Calculated values of the maximum shift of a host atom and outward shift of the neighbours are reported here for 10 point defects in crystals that contain phosphorus. All calculations were carried out in tblite 0.8.0 at the GFN1-xTB level.

```
crystal     crystal structure                                                      defect  max. shift of a host atom (Å)  mean outward shift of neighbours (Å)
GaB3P4                  P-43m                                Ga vacancy, cell of 31 atoms                          0.507                                 -0.51
Al6As5P                    Cm                  As vacancy (site 3 of 5), cell of 23 atoms                          0.807                                 -0.50
B2PN                      R3m                                 N vacancy, cell of 27 atoms                          1.662                                 -0.42
Al2InAuP4                Pmm2                          P-on-Au antisite, cell of 32 atoms                          0.280                                 -0.25
Al3Ga2AsP4                R3m         Ga vacancy (next to 3 As and 1 P), cell of 29 atoms                          0.202                                 -0.18
Ga4InAs2P3                R3m                  Ga vacancy (site 3 of 4), cell of 29 atoms                          0.116                                 -0.11
Al3AsP2                  Imm2         Al vacancy (next to 2 As and 2 P), cell of 29 atoms                          0.170                                 -0.09
Al2Ga3P5                  R3m                  Ga vacancy (site 1 of 3), cell of 29 atoms                          0.074                                 -0.01
Al4As3P                  Pmm2                          As-on-P antisite, cell of 32 atoms                          0.056                                  0.06
Al5As4P                   I-4  As-on-Al antisite (next to 3 As and 1 P), cell of 30 atoms                          0.471                                  0.11
```

Of all entries, the As-on-Al antisite in Al5As4P has the largest outward shift of the neighbours, at 0.11 Å, while the Ga vacancy in GaB3P4 has the smallest, at -0.51 Å. A tendency is seen for the maximum shift of a host atom to fall as the outward shift of the neighbours rises: a larger outward shift of the neighbours mostly goes with a smaller maximum shift of a host atom. An exception is found in the As-on-Al antisite in Al5As4P and the Ga vacancy in Ga4InAs2P3: the outward shift of the neighbours of the As-on-Al antisite in Al5As4P is larger (0.11 Å against -0.11 Å), yet its maximum shift of a host atom is larger (0.471 Å against 0.116 Å). Among the crystals, 7 contain aluminium. Their mean outward shift of the neighbours is -0.12 Å, against -0.35 Å for the remainder.